## Calculated maximum gap near the Fermi level and maximum atomic spin moment of point defects in crystals that contain zirconium

Below are 14 point defects in crystals that contain zirconium with their maximum gap near the Fermi level and maximum atomic spin moment, each calculated in VASP 6.6.1 using PBE. The geometries are those relaxed beforehand with PBEsol.

<table>
<tr><th>crystal</th><th>crystal structure</th><th>defect</th><th>max. gap near the Fermi level (eV)</th><th>max. spin moment of an atom (μB)</th></tr>
<tr><td>ZrSiO4</td><td>I4_1/a</td><td>12.5% N</td><td>2.66</td><td>0.5</td></tr>
<tr><td>Zr3GeO8</td><td>I-42m</td><td>V-doped, cell of 24 atoms</td><td>1.00</td><td>1.0</td></tr>
<tr><td>ZrSiC2</td><td>R3m</td><td>B-doped, +3.6% biaxial strain in the (0001) plane, cell of 28 atoms</td><td>0.85</td><td>0.2</td></tr>
<tr><td>ZrHfTiGeO8</td><td>I-4</td><td>Nb-doped, cell of 48 atoms</td><td>2.88</td><td>0.8</td></tr>
<tr><td>ZrSn3S8</td><td>R-3m</td><td>P-doped, cell of 24 atoms</td><td>0.54</td><td>0.2</td></tr>
<tr><td>ZrO2</td><td>P2_1/c</td><td>Zr vacancy, cell of 23 atoms</td><td>4.06</td><td>0.0</td></tr>
<tr><td>ZrHf2Si3N8</td><td>P1</td><td>N vacancy (site 1 of 8), cell of 27 atoms</td><td>0.78</td><td>0.1</td></tr>
<tr><td>Zr3HfO8</td><td>I-42m</td><td>Ta-doped, cell of 24 atoms</td><td>3.90</td><td>0.6</td></tr>
<tr><td>ZrHfO4</td><td>P-4m2</td><td>12.5% N, −1% biaxial strain in the (001) plane</td><td>2.93</td><td>0.4</td></tr>
<tr><td>ZrHf3O8</td><td>Pmm2</td><td>In-doped, cell of 24 atoms</td><td>4.04</td><td>0.1</td></tr>
<tr><td>ZrHfSO3</td><td>Pmm2</td><td>Zr interstitial, cell of 25 atoms</td><td>1.29</td><td>0.0</td></tr>
<tr><td>Zr2AuIrSn2</td><td>R3m</td><td>Fe-doped, cell of 24 atoms</td><td>0.89</td><td>0.8</td></tr>
<tr><td>Zr3TiO8</td><td>I-42m</td><td>H interstitial, cell of 25 atoms</td><td>3.30</td><td>0.5</td></tr>
<tr><td>Ba3Zr2O7</td><td>I4/mmm</td><td>O vacancy (site 2 of 3), cell of 23 atoms</td><td>2.54</td><td>0.0</td></tr>
</table>

The maximum gap near the Fermi level ranges from 0.54 eV for P-doped ZrSn3S8 to 4.06 eV for the Zr vacancy in ZrO2. Knowing the maximum atomic spin moment of a crystal here says little about its maximum gap near the Fermi level. Averaged over the 10 crystals that contain oxygen, the maximum gap near the Fermi level is 2.86 eV. The others average 0.77 eV.